## Outward shift of the neighbours, density of states near the Fermi level, maximum atomic spin moment and maximum shift of a host atom computed for a set of point defects in crystals that contain cobalt

We calculated the outward shift of the neighbours, density of states near the Fermi level, maximum atomic spin moment and maximum shift of a host atom of 8 point defects in crystals that contain cobalt with PBE. The runs were done in VASP. The table below collects the results.

<table>
<tr><th>crystal</th><th>crystal structure</th><th>defect</th><th>mean outward shift of neighbours (Å)</th><th>DOS within 0.4 eV of the Fermi level (states/eV per atom)</th><th>max. spin moment of an atom (μB)</th><th>max. shift of a host atom (Å)</th></tr>
<tr><td>CoIr</td><td>R-3m</td><td>Co-on-Ir antisite, −1.5% biaxial strain in the (0001) plane, cell of 32 atoms</td><td>0.0</td><td>1.389</td><td>1.60</td><td>0.03</td></tr>
<tr><td>CoNiCu4</td><td>R-3m</td><td>Ni-on-Co antisite, cell of 24 atoms</td><td>0.0</td><td>0.985</td><td>1.64</td><td>0.01</td></tr>
<tr><td>Fe2Co3</td><td>I4/mmm</td><td>Fe-on-Co antisite (14-fold site), cell of 25 atoms</td><td>0.0</td><td>0.777</td><td>2.73</td><td>0.02</td></tr>
<tr><td>Ti3Co3Si2Ge</td><td>P-62m</td><td>Ge-on-Si antisite, cell of 27 atoms</td><td>0.0</td><td>0.752</td><td>0.03</td><td>0.06</td></tr>
<tr><td>Co2Cu2SbAs</td><td>P4mm</td><td>Cu-on-Sb antisite, cell of 24 atoms</td><td>-0.1</td><td>0.653</td><td>0.00</td><td>0.26</td></tr>
<tr><td>Al3Co2Ni</td><td>P-3m1</td><td>Co vacancy, cell of 35 atoms</td><td>-0.1</td><td>0.523</td><td>0.61</td><td>0.08</td></tr>
<tr><td>AlCo</td><td>CsCl type</td><td>Al-on-Co antisite, cell of 32 atoms</td><td>0.1</td><td>0.494</td><td>0.10</td><td>0.09</td></tr>
<tr><td>Co2SiO4</td><td>spinel</td><td>Si vacancy, cell of 27 atoms</td><td>0.4</td><td>0.386</td><td>2.51</td><td>0.45</td></tr>
</table>

- Crystals with a larger maximum shift of a host atom tend to have a lower density of states near the Fermi level. The trend is not strict.
- Compare the Co-on-Ir antisite in CoIr with the Ni-on-Co antisite in CoNiCu4. The maximum shift of a host atom is larger for the Co-on-Ir antisite in CoIr (0.03 Å against 0.01 Å). The density of states near the Fermi level is higher for the Co-on-Ir antisite in CoIr (1.389 states/eV per atom against 0.985 states/eV per atom).
- The density of states near the Fermi level reaches its maximum of 1.389 states/eV per atom for the Co-on-Ir antisite in CoIr. Its minimum, 0.386 states/eV per atom, belongs to the Si vacancy in Co2SiO4.